Crystals that contain nickel and their minimum optical phonon frequency, volume per atom and formation energy

We look at the minimum optical phonon frequency, volume per atom and formation energy of 8 crystals that contain nickel. The numbers are calculated, not measured. The method is MACE-MPA-0, and the program is MACE 0.3.16.

```json
[
  {"crystal": "TiAlCoNi (P4mm)", "min. optical phonon at Γ (cm⁻¹)": 165.18, "volume per atom (Å³)": 12.6, "formation energy (eV/atom)": -0.539},
  {"crystal": "CoNiSi4 (P4/mmm)", "min. optical phonon at Γ (cm⁻¹)": 155.89, "volume per atom (Å³)": 13.1, "formation energy (eV/atom)": -0.446},
  {"crystal": "TiNi2Au (Heusler)", "min. optical phonon at Γ (cm⁻¹)": 140.85, "volume per atom (Å³)": 13.7, "formation energy (eV/atom)": -0.285},
  {"crystal": "CoNi3Si3Ge (Pm)", "min. optical phonon at Γ (cm⁻¹)": 134.36, "volume per atom (Å³)": 12.3, "formation energy (eV/atom)": -0.467},
  {"crystal": "Mn2Ni3Cu3 (P-4m2)", "min. optical phonon at Γ (cm⁻¹)": 125.68, "volume per atom (Å³)": 12.1, "formation energy (eV/atom)": -0.027},
  {"crystal": "Fe3CoNi8 (P2/m)", "min. optical phonon at Γ (cm⁻¹)": 114.23, "volume per atom (Å³)": 11.2, "formation energy (eV/atom)": -0.079},
  {"crystal": "AlNi2W (Heusler)", "min. optical phonon at Γ (cm⁻¹)": 109.28, "volume per atom (Å³)": 12.9, "formation energy (eV/atom)": -0.115},
  {"crystal": "HfNiSi4 (P2/c)", "min. optical phonon at Γ (cm⁻¹)": -91.44, "volume per atom (Å³)": 15.1, "formation energy (eV/atom)": -0.251}
]
```

A higher minimum optical phonon frequency usually means a lower formation energy in this table. The link is a tendency, not an exact one. Compare Mn2Ni3Cu3 with HfNiSi4. The minimum optical phonon frequency of Mn2Ni3Cu3 is higher, 125.68 cm⁻¹ against -91.44 cm⁻¹. But the formation energy of Mn2Ni3Cu3 is higher, -0.027 eV/atom against -0.251 eV/atom.

Consider the 4 crystals that contain cobalt. Their minimum optical phonon frequency averages 142.41 cm⁻¹. For all other crystals, the average is 71.09 cm⁻¹. The minimum optical phonon frequency is highest for TiAlCoNi (165.18 cm⁻¹). It is lowest for HfNiSi4 (-91.44 cm⁻¹).

The table lists negative phonon frequencies. By convention, a negative value here marks an imaginary frequency. The structure in this form is therefore not stable.